**Crystals that contain copper: density, minimum optical phonon frequency and elastic constant C11**

Included here are 18 crystals that contain copper, each with its density, minimum optical phonon frequency and elastic constant C11. The calculations were carried out in Quantum ESPRESSO at the PBEsol level.

| crystal | structure | density (g/cm³) | min. optical phonon at Γ (cm⁻¹) | C11 (GPa) |
|---|---|---|---|---|
| NiCu3 | Cu3Au type | 9.41 | 188.5 | 229 |
| AlCu | WC type | 5.70 | 182.0 | 180 |
| Ti2CuRu | P4/mmm | 7.71 | 146.3 | 287 |
| Al2Cu | I4/mcm | 4.51 | 146.1 | 186 |
| CoCu | P4/nmm | 9.39 | 144.8 | 326 |
| TiAlCu2 | Heusler | 6.36 | 144.6 | 189 |
| ScCu2Si2 | I4/mmm | 5.34 | 141.2 | 208 |
| LiZnCu2 | Heusler | 6.96 | 141.0 | 108 |
| NiCu | R-3m | 9.45 | 139.0 | 355 |
| LiCu2Ge | Heusler | 7.05 | 129.5 | 130 |
| CuS2 | Pa-3 | 4.58 | 102.6 | 141 |
| CuAgSn2 | P-3m1 | 8.38 | 98.2 | 117 |
| CuSbN2 | I-42d | 6.73 | 70.7 | 167 |
| BaCu2Se2 | I4/mmm | 6.80 | 55.9 | 123 |
| HfCu2HgS4 | I-42m | 6.38 | 38.9 | 92 |
| TlCu2S2 | I4/mmm | 7.21 | 38.3 | 98 |
| InCuO2 | P6_3/mmc | 6.44 | 36.2 | 182 |
| Cu2HgCl4 | I-42m | 4.78 | 30.0 | 25 |

Sorting the table by elastic constant C11 shows that the minimum optical phonon frequency is mostly higher where the elastic constant C11 is higher, though not in every case. The trend does not hold for NiCu and AlCu. Although NiCu has the higher elastic constant C11 of the two (355 GPa versus 180 GPa), its minimum optical phonon frequency of 139.0 cm⁻¹ is lower than that of AlCu (182.0 cm⁻¹). A further case is InCuO2, whose elastic constant C11 (182 GPa) is higher than that of LiZnCu2 (108 GPa) but whose minimum optical phonon frequency (36.2 cm⁻¹) is lower than that of LiZnCu2 (141.0 cm⁻¹). Of the crystals listed, Cu2HgCl4 has the lowest elastic constant C11 (25 GPa) and NiCu the highest (355 GPa).